Computed maximum gap near the Fermi level and distance to the site's neighbours of point defects in crystals that contain sulfur

We consider 12 point defects in crystals that contain sulfur. Their maximum gap near the Fermi level and distance to the site's neighbours were computed in the unnamed plane-wave code at the rVV10 level and are listed below.

\begin{tabular}{lrrrr}
\hline
crystal & crystal structure & defect & max. gap near the Fermi level (eV) & mean distance to neighbours (Å) \\
\hline
Ge4TeSeS2 & Pm & I-doped, cell of 32 atoms & 0.594 & 3.0568 \\
Zr2Hf3SeS9 & Cm & I-doped, cell of 30 atoms & 0.922 & 2.9968 \\
WMoS4 & P-6m2 & Sb-doped, cell of 24 atoms & 0.656 & 2.8136 \\
HfS2 & CdI2 type & Se-doped, cell of 27 atoms & 0.963 & 2.7015 \\
PtSnS4 & P-3m1 & Sb-doped, cell of 24 atoms & 0.583 & 2.6446 \\
GaS & P6\_3/mmc & Sn-doped, cell of 32 atoms & 0.595 & 2.6271 \\
SnS2 & P6\_3mc & 5.56\% Se & 0.954 & 2.6014 \\
Mo4Te5S3 & Cm & 16.7\% As & 0.261 & 2.5824 \\
ZrS2 & CdI2 type & Mo-doped, cell of 27 atoms & 0.213 & 2.5063 \\
SiS2 & CdI2 type & 5.56\% Se & 1.194 & 2.4621 \\
Sb2S3 & Pnma & W-doped, cell of 40 atoms & 0.683 & 2.4594 \\
GeS2 & P4\_2/nmc & Si-doped, cell of 24 atoms & 0.787 & 2.1815 \\
\hline
\end{tabular}

The maximum gap near the Fermi level spans a range from 0.213 eV for Mo-doped ZrS2 to 1.194 eV for SiS2 with 5.56% Se. Here the maximum gap near the Fermi level does not follow the distance to the site's neighbours in any clear way. A similar distance to the site's neighbours does not imply a similar maximum gap near the Fermi level. For SnS2 with 5.56% Se the values are 2.6014 Å and 0.954 eV. For Mo4Te5S3 with 16.7% As they are 2.5824 Å and 0.261 eV.